Point defects in crystals that contain aluminium: calculated maximum shift of a host atom, outward shift of the neighbours and defect formation energy

The table lists the maximum shift of a host atom, outward shift of the neighbours and defect formation energy of 9 point defects in crystals that contain aluminium. All values were calculated with MACE-MPA-0 in MACE.

| crystal | crystal structure | defect | max. shift of a host atom (Å) | mean outward shift of neighbours (Å) | defect formation energy (eV) |
|---|---|---|---|---|---|
| Al5GaN6 | P3m1 | Ga vacancy, cell of 47 atoms | 0.327 | 0.15 | 6.269 |
| Al7Sb6As | R3m | Al vacancy (site 2 of 7), cell of 41 atoms | 0.538 | -0.06 | 2.267 |
| AlIn3P4 | P-43m | In-on-P antisite, cell of 32 atoms | 0.318 | 0.19 | 2.071 |
| Al2CS | R-3m | C vacancy, cell of 27 atoms | 0.150 | 0.14 | 1.188 |
| Al3InP4 | I-42m | In-on-Al antisite (site 1 of 2), cell of 32 atoms | 0.140 | 0.14 | 0.903 |
| AlIn2SbAs2 | I-4m2 | Al-on-Sb antisite, −3% biaxial strain in the (001) plane, cell of 30 atoms | 0.205 | -0.15 | 0.855 |
| AlInCu2O4 | R-3m | Cu vacancy, cell of 31 atoms | 0.079 | 0.06 | 0.843 |
| Zn3Al5Au4 | P-42m | Au-on-Zn antisite (next to 2 Al, 4 Au and 4 Zn), cell of 24 atoms | 0.073 | 0.01 | 0.258 |
| AlGa2InO6 | R3 | Ga-on-In antisite, cell of 40 atoms | 0.154 | -0.11 | -0.636 |

The data show a tendency for the maximum shift of a host atom and the defect formation energy to move together. A crystal with a larger maximum shift of a host atom mostly has a higher defect formation energy. The trend does not hold for the Al-on-Sb antisite in AlIn2SbAs2 relative to the C vacancy in Al2CS. The maximum shift of a host atom is larger for the Al-on-Sb antisite in AlIn2SbAs2 (0.205 Å) than for the C vacancy in Al2CS (0.150 Å). The defect formation energy of the Al-on-Sb antisite in AlIn2SbAs2 (0.855 eV) is nonetheless lower than that of the C vacancy in Al2CS (1.188 eV). Across the table, the maximum shift of a host atom is largest for the Al vacancy in Al7Sb6As and smallest for the Au-on-Zn antisite in Zn3Al5Au4. The two values are 0.538 Å and 0.073 Å. Each defect is taken as neutral. Its energy is defined for atoms exchanged with the pure elements.